The table lists the effective hole mass, effective electron mass and minimum direct gap of 10 crystals that contain germanium, calculated with LDA in SIESTA 5.4.2.

\begin{tabular}{lrrrr}
\hline
crystal & structure & hole mass (mₑ) & electron mass (mₑ) & minimum direct gap (eV) \\
\hline
GeSnBi4Te8 & C2/m & 0.051 & 0.109 & 0.319 \\
Si9Ge5 & R3m & 0.157 & 0.260 & 0.883 \\
MgGeO3 & R-3 & 1.984 & 0.333 & 3.962 \\
TiSi2GeO8 & P3m1 & 1.820 & 3.594 & 4.662 \\
LiGeBSe4 & I-4 & 1.013 & 0.552 & 2.004 \\
Sc2Ge2Te5 & P-3m1 & 0.541 & 0.461 & 0.640 \\
LiGe2N3 & Cmc2\_1 & 0.812 & 0.317 & 2.991 \\
GeTe & R3m & 0.127 & 0.104 & 0.547 \\
Ge3N4 & P31c & 1.329 & 0.284 & 2.450 \\
HfSiGe2O8 & Pmmm & 1.666 & 0.329 & 1.533 \\
\hline
\end{tabular}

The largest minimum direct gap belongs to TiSi2GeO8, at 4.662 eV. The smallest minimum direct gap belongs to GeSnBi4Te8, at 0.319 eV. In most cases, the minimum direct gap is larger where the effective hole mass is larger. HfSiGe2O8 has a larger effective hole mass than LiGe2N3 (1.666 mₑ against 0.812 mₑ). Its minimum direct gap is nevertheless smaller: 1.533 eV against 2.991 eV.